### Band gaps of crystals of four elements

The rows hold 16 crystals of four elements. Their band gaps are calculated values, obtained with PBE in CP2K 2026.2. The structures were relaxed beforehand with r2SCAN. The mean atomic mass was not computed. It is read off the chemical formula.

| crystal | mean atomic mass (u) | band gap (eV) |
|---|---|---|
| SrSn2PbO6 (P4/mmm) | 63 | 1.32 |
| Hf2TiMoSi4 (Pmmm) | 77 | 0.00 |
| HfTiSi2O8 (P2) | 34 | 2.53 |
| ScAlIn2N4 (Cm) | 45 | 1.35 |
| Zn2SiSnO6 (R3) | 37 | 2.41 |
| ZrTi2Pb3O9 (Pmm2) | 64 | 2.00 |
| Mg2ZnCdO4 (Pmm2) | 36 | 1.34 |
| Ag6AsPS6 (R3) | 68 | 1.13 |
| Ti3TaNb2C6 (P2/m) | 49 | 0.00 |
| NaSn2BiO6 (P4mm) | 57 | 1.09 |
| Mg3Zn3In4N8 (C2) | 47 | 0.00 |
| Ba3ZrTi2Se9 (P4mm) | 87 | 0.00 |
| GaInTeSe (Ima2) | 98 | 0.00 |
| In6SbAs3P2 (Cm) | 91 | 0.00 |
| Zn4SiSnO8 (I-4) | 38 | 1.86 |
| Zn4Cd2Te3S3 (Cm) | 80 | 0.50 |

- Sort the rows by mean atomic mass, and the band gap mostly falls.
- Exceptions exist. Take Ag6AsPS6: its mean atomic mass, 68 u, is higher than that of Mg3Zn3In4N8, 47 u. Yet its band gap, 1.13 eV, is larger than that of Mg3Zn3In4N8, 0.00 eV.
- A further exception: Zn4Cd2Te3S3 has a higher mean atomic mass than Ti3TaNb2C6 (80 u vs. 49 u), but its band gap is larger (0.50 eV vs. 0.00 eV).
- The 7 crystals that contain oxygen have a mean band gap of 1.79 eV. The others average 0.33 eV.

Some of these crystals exist only on paper. Calculations of this kind do not show which ones can be made.